The table lists the distance to the site's neighbours, change in volume per atom and substitution energy of 11 point defects in crystals that contain antimony, calculated with PET-OMat-S+D3(BJ) in UPET.

| crystal | crystal structure | defect | mean distance to neighbours (Å) | change in volume (%) | substitution energy (eV) |
|---|---|---|---|---|---|
| Al6SbAsP4 | Cm | Si-doped, cell of 36 atoms | 2.40 | 0.734 | 2.038 |
| Al3SbAsP | P3m1 | Sn-doped, cell of 24 atoms | 2.59 | 3.188 | 1.970 |
| BiSbTeSe2 | R3m | P-doped, cell of 35 atoms | 2.96 | -1.973 | 0.989 |
| Sb2TeSe2 | R-3m | As-doped, cell of 35 atoms | 2.95 | -1.945 | 0.676 |
| Na3Sb | P6_3/mmc | Mg-doped, cell of 24 atoms | 3.30 | -1.135 | 0.671 |
| Sb2Te3 | R-3m | Be-doped, cell of 35 atoms | 3.10 | -1.587 | 0.518 |
| YPtSb | half-Heusler | Sn-doped, cell of 24 atoms | 2.82 | 0.066 | 0.336 |
| BiSbTe2Se | Cm | Ge-doped, cell of 30 atoms | 2.97 | -2.095 | 0.290 |
| RuSb2 | Pnnm | Pt-doped, cell of 24 atoms | 2.69 | 0.835 | -0.364 |
| BiSbTe3 | R3m | Ti-doped, cell of 35 atoms | 2.84 | -1.276 | -0.863 |
| BiSb3Te3Se3 | R3m | Ti-doped, cell of 30 atoms | 2.72 | -1.509 | -1.393 |

Of the crystals in the table, Mg-doped Na3Sb has the largest distance to the site's neighbours (3.30 Å) and Si-doped Al6SbAsP4 has the smallest distance to the site's neighbours (2.40 Å). There is a general trend in the table. When the distance to the site's neighbours is larger, the change in volume per atom is in most cases smaller. The trend does not hold for Mg-doped Na3Sb and As-doped Sb2TeSe2. Although Mg-doped Na3Sb has the larger distance to the site's neighbours, 3.30 Å compared with 2.95 Å, its change in volume per atom of -1.135 % is larger than that of As-doped Sb2TeSe2, -1.945 %. The distance to the site's neighbours of Pt-doped RuSb2 (2.69 Å) is close to that of Ti-doped BiSb3Te3Se3 (2.72 Å). Their change in volume per atom, however, differs clearly, at 0.835 % against -1.509 %.

The defects are neutral, and their energies are for atoms exchanged with the pure elements.